**Ionisation energy, electron affinity and band gap for films with (11-20) faces**

The unnamed code was used with r2SCAN to calculate the ionisation energy, electron affinity and band gap of the 14 films with (11-20) faces tabulated below. All structures were relaxed with PBE in an earlier step, and were not relaxed again for these calculations.

| crystal | crystal structure | film | ionisation energy (eV) | electron affinity (eV) | band gap (eV) |
|---|---|---|---|---|---|
| Y2Ni2BiSb(11-20) | R3m | 9.1 Å | 3.575 | 3.400 | 0.2 |
| HgSnCO(11-20) | R3m | 14.5 Å | 5.466 | 5.119 | 0.3 |
| Ga5AsP4(11-20) | R3m | 5.9 Å | 5.564 | 4.869 | 0.7 |
| LiGaTe2(11-20) | R3m | 11.0 Å | 5.464 | 4.485 | 1.0 |
| Ga2InSbAs2(11-20) | P3m1 | 8.6 Å | 5.061 | 3.882 | 1.2 |
| Sn4PbTe2S3(11-20) | R3m | 4.3 Å | 4.853 | 3.445 | 1.4 |
| ZrCdSeC(11-20) | P3m1 | 4.0 Å | 4.239 | 2.784 | 1.5 |
| ZnCdTeSe(11-20) | R3m | 15.3 Å | 5.704 | 4.140 | 1.6 |
| GeSn(11-20) | R-3m | 4.4 Å, H-capped | 5.145 | 3.524 | 1.6 |
| In2AsP(11-20) | R3m | 4.3 Å | 5.488 | 3.487 | 2.0 |
| Ga2AsN(11-20) | R3m | 3.6 Å | 5.674 | 3.407 | 2.3 |
| ZnCdSe2(11-20) | R3m | 4.2 Å | 6.090 | 3.599 | 2.5 |
| MgTiO3(11-20) | R-3 | 10.2 Å | 7.155 | 3.891 | 3.3 |
| KBrO3(11-20) | R3m | 9.1 Å | 6.811 | 2.060 | 4.8 |

- Of the crystals listed, Y2Ni2BiSb(11-20) has the lowest ionisation energy (3.575 eV) and MgTiO3(11-20) the highest (7.155 eV).
- As a rule, though not without exception, a higher ionisation energy is accompanied by a larger band gap in this set.
- The trend does not hold for HgSnCO(11-20) and ZrCdSeC(11-20). Although HgSnCO(11-20) has the higher ionisation energy of the two (5.466 eV versus 4.239 eV), its band gap of 0.3 eV is smaller than that of ZrCdSeC(11-20) (1.5 eV).